## Table of electron affinity, band gap and ionisation energy for films that contain oxygen

Here we give the electron affinity, band gap and ionisation energy of 14 films that contain oxygen. The values come from WC calculations in Quantum ESPRESSO. The atomic positions and cells had been relaxed with PBEsol before these runs.

| crystal | crystal structure | film | electron affinity (eV) | band gap (eV) | ionisation energy (eV) |
|---|---|---|---|---|---|
| SiO2(110) | rutile | 5.9 Å | 4.01 | 4.1 | 8.126 |
| La2Zn2SbPO2(100) | – | 8 Å, P at the surface | 2.19 | 0.6 | 2.792 |
| La2Zn2BiSbO2(100) | – | 8 Å, Bi at the surface | 2.58 | 0.2 | 2.813 |
| In2O3(0001) | R-3c | 9.7 Å | 5.13 | 1.4 | 6.577 |
| La2Zn2SbAsO2(100) | – | 8 Å, As at the surface | 2.16 | 0.7 | 2.891 |
| ZrTiO4(100) | C2/m | 12.1 Å | 4.27 | 3.1 | 7.362 |
| Sc2TiSiO7(010) | Cm | 13.0 Å | 2.44 | 3.8 | 6.269 |
| Y3P3Se2O10(100) | – | 10 Å, Se at the surface | 2.69 | 1.9 | 4.577 |
| Sc2O3(0001) | – | 7 Å, O at the surface | 3.61 | 4.8 | 8.430 |
| LaZnSbO(100) | – | 8 Å, Sb at the surface | 2.47 | 0.5 | 2.980 |
| HfTiO4(100) | C2/m | 12.1 Å | 4.30 | 3.1 | 7.400 |
| SrHfO3(100) | I4/mcm | 11.4 Å | 2.10 | 4.0 | 6.072 |
| KIO3(100) | P2_1/m | 8.3 Å | 2.76 | 3.5 | 6.286 |
| La2Si3N4O3(100) | P-42_1m | 11.7 Å | 2.17 | 1.9 | 4.062 |

The electron affinity is largest for In2O3(0001) (5.13 eV) and smallest for SrHfO3(100) (2.10 eV). Crystals with a larger electron affinity mostly have a higher ionisation energy as well. There are exceptions. SrHfO3(100) and La2Zn2BiSbO2(100) are a counterexample. With 2.58 eV against 2.10 eV, La2Zn2BiSbO2(100) has the larger electron affinity. But its ionisation energy is lower: 2.813 eV, against 6.072 eV for SrHfO3(100). The same happens with In2O3(0001) and Sc2O3(0001). Here In2O3(0001) has the larger electron affinity (5.13 eV, while Sc2O3(0001) has 3.61 eV). Still, In2O3(0001) has the lower ionisation energy: 6.577 eV against 8.430 eV. Split the table in two. The 5 crystals that contain lanthanum have a mean electron affinity of 2.31 eV. The remaining ones average 3.48 eV. The electron affinity is almost equal for Sc2TiSiO7(010) (2.44 eV) and LaZnSbO(100) (2.47 eV). The ionisation energy is not: 6.269 eV for Sc2TiSiO7(010), 2.980 eV for LaZnSbO(100).